### The density of states near the Fermi level, maximum shift of a host atom and defect formation energy of point defects in crystals that contain titanium

Listed are 10 point defects in crystals that contain titanium with their density of states near the Fermi level, maximum shift of a host atom and defect formation energy, each calculated with PBE in VASP.

```
crystal,crystal structure,defect,DOS within 0.4 eV of the Fermi level (states/eV per atom),max. shift of a host atom (Å),defect formation energy (eV)
Ba2TiNbO6,P4/mmm,"Ti vacancy, cell of 39 atoms",0.00,0.30,4.557
HfTiC2,R-3m,"H interstitial, cell of 29 atoms",0.16,0.10,0.648
Ti4CN3,P4/mmm,"C interstitial, cell of 33 atoms",0.33,1.29,5.394
HfTi5C3N3,Pm,"C vacancy (site 2 of 3), cell of 23 atoms",0.35,0.12,1.243
Ti3Ta3C4N2,P4mm,"N vacancy (next to 2 Ta and 4 Ti), cell of 47 atoms",0.36,0.10,1.952
ZrTiCrN3,P3m1,"Ti-on-Cr antisite, cell of 24 atoms",0.40,0.05,-2.390
TiMoC,P3m1,"Mo-on-Ti antisite, cell of 27 atoms",0.55,0.02,0.781
Ti4AlCdC2,P-6m2,"C-on-Al antisite, cell of 32 atoms",0.59,0.14,3.356
TiNbRu2,P4/mmm,"Ti vacancy, cell of 31 atoms",0.61,0.09,2.380
Ti4TeS3,P-6m2,"S vacancy (site 1 of 2), cell of 31 atoms",0.79,0.14,4.147
```

Of the crystals listed, the C interstitial in Ti4CN3 has the largest maximum shift of a host atom, at 1.29 Å, and the Mo-on-Ti antisite in TiMoC the smallest maximum shift of a host atom, at 0.02 Å. As a tendency, crystals whose maximum shift of a host atom is larger also have a higher defect formation energy. The tendency does not hold for the C vacancy in HfTi5C3N3 and the Ti vacancy in TiNbRu2: the maximum shift of a host atom of the C vacancy in HfTi5C3N3 is larger (0.12 Å against 0.09 Å), but its defect formation energy, 1.243 eV, is lower than that of the Ti vacancy in TiNbRu2, 2.380 eV. Each defect is neutral, and its energy refers to exchange of atoms with the pure elements.